# Table of densities of states near the Fermi level for crystals of three elements

The table lists the densities of states near the Fermi level of 15 crystals of three elements, calculated with PBEsol in FLEUR. Unlike the other columns, the mean atomic mass is not calculated but taken from the formula.

```
crystal           structure  DOS within 0.2 eV of the Fermi level (states/eV per atom)  mean atomic mass (u)
V4CN3                  Cmmm                                                       0.72                  32.2
FeNiB2               P2_1/m                                                       0.39                  34.0
YAl2Si2               P-3m1                                                       0.33                  39.8
SrInH3     cubic perovskite                                                       0.33                  41.1
Ti3CdC                Pm-3m                                                       0.71                  53.6
Ti2InC             P6_3/mmc                                                       0.30                  55.6
Ti2ZnPd              P4/mmm                                                       1.04                  66.9
SrNi2Ge2             I4/mmm                                                       0.63                  70.1
HfIn3N4               Pm-3m                                                       0.26                  72.4
ZrInCu2             Heusler                                                       0.33                  83.3
SnSbF                 P-6m2                                                       0.47                  86.5
TbGaAg2             Heusler                                                       1.99                 111.1
Cd3Ag3Sn2              Pmm2                                                       0.32                 112.3
PtRhMo2                Pmm2                                                       0.85                 122.5
TaNbW2                 Pmmm                                                       0.66                 160.4
```

At the top of the range of density of states near the Fermi level is TbGaAg2 with 1.99 states/eV per atom. At the bottom is HfIn3N4 with 0.26 states/eV per atom. Comparing the mean atomic mass with the density of states near the Fermi level does not reveal any clear pattern here.